## Computed outward shift of the neighbours, defect formation energy and maximum shift of a host atom: point defects in crystals that contain antimony

PBE+D3(BJ) calculations in VASP give the outward shift of the neighbours, defect formation energy and maximum shift of a host atom shown below for 16 point defects in crystals that contain antimony.

| crystal | crystal structure | defect | mean outward shift of neighbours (Å) | defect formation energy (eV) | max. shift of a host atom (Å) |
|---|---|---|---|---|---|
| Bi2Sb2Te3Se3 | Pm | Te-on-Se antisite (next to 1 Bi and 2 Sb), cell of 30 atoms | 0.070 | 0.25 | 0.085 |
| Sb2Te2Se | R3m | Sb-on-Te antisite (3-fold site), cell of 35 atoms | -0.144 | 0.51 | 0.161 |
| BiSbS3 | Cm | Sb vacancy (5-fold site), cell of 29 atoms | 0.108 | 1.73 | 0.740 |
| Sb4Te3Se3 | P2/m | Sb vacancy (site 1 of 2), cell of 29 atoms | -0.028 | 1.55 | 0.356 |
| BiSb3Te3Se3 | R3m | Sb-on-Se antisite (next to 3 Sb), cell of 30 atoms | -0.009 | 0.93 | 0.081 |
| InSbTe3 | R3m | Te-on-In antisite, cell of 35 atoms | 0.049 | 0.82 | 0.079 |
| Sb2TeSe2 | R-3m | Te-on-Se antisite, cell of 35 atoms | 0.055 | 0.23 | 0.062 |
| Sb2S3 | R-3m | Sb vacancy, −0.5% biaxial strain in the (0001) plane, cell of 34 atoms | 0.049 | 1.86 | 0.128 |
| BiSb3Te4Se2 | R3m | Sb-on-Te antisite (site 2 of 4), cell of 30 atoms | -0.106 | 0.87 | 0.113 |
| BiSb3Te4S2 | R3m | Sb vacancy (site 2 of 3), cell of 29 atoms | -0.137 | 1.95 | 0.226 |
| BiSb3Te5S | Cm | Te vacancy (site 1 of 5), cell of 29 atoms | -0.236 | 1.62 | 0.416 |
| BiSb3Se6 | R3m | Bi-on-Se antisite (site 6 of 6), cell of 30 atoms | 0.066 | 1.92 | 0.131 |
| Hg2Sb2Te5 | P-3m1 | Hg-on-Te antisite (next to 6 Hg), cell of 36 atoms | 0.065 | 0.27 | 0.094 |
| Sb2Te3 | R-3m | Te vacancy (3-fold site), +2% biaxial strain in the (0001) plane, cell of 34 atoms | -0.094 | 1.73 | 0.115 |
| Bi3SbTe6 | R3m | Sb-on-Bi antisite (site 3 of 3), cell of 30 atoms | -0.055 | 0.26 | 0.078 |
| Sb2AsS2 | C2/m | Sb vacancy (5-fold site), cell of 29 atoms | 0.093 | 2.53 | 0.326 |

With 0.740 Å, the Sb vacancy in BiSbS3 tops the table in maximum shift of a host atom. At the bottom is the Te-on-Se antisite in Sb2TeSe2, with 0.062 Å. Crystals whose defect formation energy is higher tend to have a larger maximum shift of a host atom as well. Compared with the Sb vacancy in Sb4Te3Se3, the Sb vacancy in Sb2S3 has a higher defect formation energy (1.86 eV, 1.55 eV) and still a smaller maximum shift of a host atom (0.128 Å, 0.356 Å). Mean maximum shift of a host atom: 0.367 Å for the 5 crystals that contain sulfur, 0.123 Å for the others.

The defects are neutral, and their energies are for atoms exchanged with the pure elements.